Crystals that contain nickel: calculated elastic constant C44 and elastic constant C13

Listed below are the elastic constant C44 and elastic constant C13 of 15 crystals that contain nickel. All values were calculated at the PET-OMat-S level, with UPET used throughout.

| crystal | C44 (GPa) | C13 (GPa) |
|---|---|---|
| Al6Ni2PtRh3 (P4mm) | 103 | 157.34 |
| Fe5Co3Ni2 (P4/mmm) | 114 | 146.17 |
| NiCu6Pt (P4/mmm) | 90 | 146.07 |
| NbGaNi2 (P4/mmm) | 112 | 144.68 |
| NiCuIr (P3m1) | 77 | 122.91 |
| VNi2RuSi8 (P4/mmm) | 93 | 122.08 |
| Al4NiPtRu2 (R-3m) | 76 | 113.86 |
| NiAuSn (I4/mmm) | 24 | 89.27 |
| Co6NiPt (P-6m2) | 80 | 72.91 |
| Ni2HgSn (P-6m2) | 48 | 69.33 |
| SrNiAgAs2 (I-4m2) | 23 | 54.18 |
| Li2NiAg4Pt (R-3m) | 20 | 52.13 |
| CdNi2Pb (P-6m2) | 32 | 52.04 |
| LiNiAsO4 (I-4) | 32 | 43.49 |
| KEuNi2As2 (P-3m1) | 18 | 18.02 |

The elastic constant C44 and the elastic constant C13 are found to rise together in most cases. A departure from this tendency is seen for LiNiAsO4 and SrNiAgAs2. Although the elastic constant C44 of LiNiAsO4 (32 GPa) is higher than that of SrNiAgAs2 (23 GPa), its elastic constant C13 is lower, at 43.49 GPa against 54.18 GPa. The highest elastic constant C13 in the table is found for Al6Ni2PtRh3 (157.34 GPa), and the lowest for KEuNi2As2 (18.02 GPa).